For 9 point defects in crystals that contain oxygen, the maximum gap near the Fermi level and maximum atomic spin moment were calculated with PBEsol, using VASP, and the results are collected in the following table.

| crystal | crystal structure | defect | max. gap near the Fermi level (eV) | max. spin moment of an atom (μB) |
|---|---|---|---|---|
| NaNbO3 | R3c | 16.7% N | 0.920 | 0.493 |
| LaSc2RuO6 | R3 | 25% Zr | 1.474 | 0.525 |
| Ga2O3 | C2/m | Ga vacancy (4-fold site), cell of 29 atoms | 2.033 | 0.586 |
| BaO2 | I4/mmm | K-doped, cell of 24 atoms | 2.177 | 0.067 |
| YTaO4 | P2/c | 12.5% N | 2.542 | 0.480 |
| KLaO2 | R-3m | La interstitial, cell of 29 atoms | 2.993 | 0.197 |
| Al4Bi2O9 | Pbam | Bi vacancy, cell of 29 atoms | 3.010 | 0.394 |
| Li2TaNbO6 | R3 | F interstitial, cell of 41 atoms | 3.187 | 0.153 |
| LiNbO3 | R-3 | Li vacancy, cell of 39 atoms | 3.884 | 0.062 |

The maximum gap near the Fermi level ranges from 0.920 eV for NaNbO3 with 16.7% N to 3.884 eV for the Li vacancy in LiNbO3. A tendency can be seen in the table: where the maximum atomic spin moment is larger, the maximum gap near the Fermi level is usually smaller. If the Bi vacancy in Al4Bi2O9 is compared with K-doped BaO2, the tendency is seen to be reversed. The maximum atomic spin moment of the Bi vacancy in Al4Bi2O9 (0.394 μB) is larger than that of K-doped BaO2 (0.067 μB), whereas its maximum gap near the Fermi level (3.010 eV) is larger than that of K-doped BaO2 (2.177 eV).